## Mean nearest-neighbour distance, Debye temperature and Poisson's ratio of crystals that contain tellurium

For 11 crystals that contain tellurium, the mean nearest-neighbour distance, Debye temperature and Poisson's ratio were calculated with CHGNet 0.3.0 in the chgnet package, and the results are collected in the table.

| crystal | structure | mean nearest-neighbour distance (Å) | elastic Debye temperature (K) | Poisson's ratio |
|---|---|---|---|---|
| Rb2Te | antifluorite | 3.726 | 89.45 | 0.3476 |
| PbTe | rock salt | 3.287 | 78.13 | 0.4377 |
| MgTe | zinc blende | 2.818 | 127.14 | 0.4540 |
| LiInTe2 | I-42d | 2.781 | 65.70 | 0.4721 |
| ZnCd3Te4 | P-43m | 2.760 | 76.57 | 0.4577 |
| InCuTe2 | I-42d | 2.665 | 58.14 | 0.4800 |
| Bi2TeO2 | I4/mmm | 2.580 | 113.73 | 0.4467 |
| PtTeS | F-43m | 2.522 | 131.22 | 0.3535 |
| MgZnTe2O8 | P2 | 1.944 | 420.72 | 0.3095 |
| MoTe2O9 | Cmmm | 1.929 | 547.69 | 0.2303 |
| MoTe2O9 | P4/mmm | 1.920 | 613.95 | 0.2586 |

Among these crystals, the mean nearest-neighbour distance is largest for Rb2Te and smallest for MoTe2O9 (P4/mmm), at 3.726 Å and 1.920 Å respectively. As a rule, a larger mean nearest-neighbour distance goes with a lower Debye temperature, though the pattern is not strict. Rb2Te and InCuTe2 go against this tendency. The mean nearest-neighbour distance of Rb2Te is larger (3.726 Å against 2.665 Å), while its Debye temperature is higher: 89.45 K against 58.14 K.